A table of shear modulus and net spin moment per atom for crystals that contain manganese

We report the shear modulus and net spin moment per atom of 7 crystals that contain manganese, calculated at the PBE level with GPAW. Unlike the other columns, the mean atomic mass comes from the formula alone.

| crystal | structure | shear modulus (GPa) | mean atomic mass (u) | net moment per atom (μB) |
|---|---|---|---|---|
| MnAs2O6 | P-31m | 62.39 | 33.42 | 0.556 |
| MnSnO4 | Cmmm | 90.15 | 39.61 | 0.500 |
| MnAl | P4/mmm | 83.12 | 40.96 | 1.164 |
| MnS | R-3m | 41.21 | 43.50 | 0.000 |
| MnZnS2 | Cm | 23.70 | 46.11 | 0.000 |
| Mn3Zn2Al | P4/mmm | 60.93 | 53.76 | 1.369 |
| MgMnSe2 | P-4m2 | 14.97 | 59.30 | 0.000 |

A higher shear modulus mostly goes with a lower mean atomic mass, though not in every case. This does not hold for MnSnO4 and MnAs2O6: MnSnO4 has the higher shear modulus (90.15 GPa against 62.39 GPa), but its mean atomic mass is higher (39.61 u against 33.42 u). Across the set, shear modulus spans 14.97 GPa (MgMnSe2) to 90.15 GPa (MnSnO4).